### Crystals that contain iron: calculated density, net spin moment per atom and density of states near the Fermi level

The table below lists the density, net spin moment per atom and density of states near the Fermi level of 8 crystals that contain iron, all calculated with PBEsol in GPAW.

```
crystal    structure  density (g/cm³)  net moment per atom (μB)  DOS within 0.2 eV of the Fermi level (states/eV per atom)
Fe3Cu3Se4         Cm            6.929                     0.615                                                        0.7
FeCo          P2_1/m            8.644                     2.153                                                        0.9
MnFe2Ni3      P4/mmm            8.844                     1.290                                                        1.0
FeSbTe2S2      P-6m2            6.409                     0.226                                                        0.7
In2FeCu4W       R-3m           10.549                     0.464                                                        0.8
Fe3CoNiPt       P4mm           11.191                     1.801                                                        1.0
MnFe3Co2       P-3m1            8.525                     2.070                                                        1.0
NbFeCoSi       F-43m            7.981                     0.490                                                        0.3
```

In this set, no crystal exceeds Fe3CoNiPt in density (11.191 g/cm³), and none falls below FeSbTe2S2 (6.409 g/cm³). Crystals with a higher density of states near the Fermi level mostly show a higher density too, even if a few do not follow this pattern. One exception is MnFe3Co2: its density of states near the Fermi level of 1.0 states/eV per atom is higher than that of In2FeCu4W (0.8 states/eV per atom), but its density, 8.525 g/cm³, is lower than the 10.549 g/cm³ of In2FeCu4W. Not every crystal considered here need be one that can be made. Some exist only on paper, and calculations of this kind cannot settle the question.